Using VASP at the SCAN level, the band gaps were worked out for 7 crystals of four elements, as the table shows. The calculations started from structures that had already been relaxed with rVV10. No calculation was needed for the mean atomic mass, which followed from each formula.

\begin{tabular}{lrrr}
\hline
crystal & structure & band gap (eV) & mean atomic mass (u) \\
\hline
Sc2Ge2Se3S2 & P-3m1 & 1.04 & 60 \\
HfPtPbO4 & I4mm & 0.95 & 92 \\
HfNiPbO4 & I4mm & 0.54 & 73 \\
HfPdPbO4 & I4mm & 0.35 & 79 \\
Ga2GeBi2Se7 & P-3m1 & 0.00 & 99 \\
TlSbTeS & Pmm2 & 0.00 & 121 \\
Zr2MoSnSe8 & P2/m & 0.00 & 86 \\
\hline
\end{tabular}

Down the group, the band gap followed no single direction, as the series HfNiPbO4 0.54 eV, HfPdPbO4 0.35 eV, HfPtPbO4 0.95 eV shows. Where the band gap was larger, the mean atomic mass was usually lower. Not every pair followed this tendency. HfPtPbO4 had the larger band gap (0.95 eV against 0.35 eV for HfPdPbO4), yet its mean atomic mass was higher: 92 u against 79 u.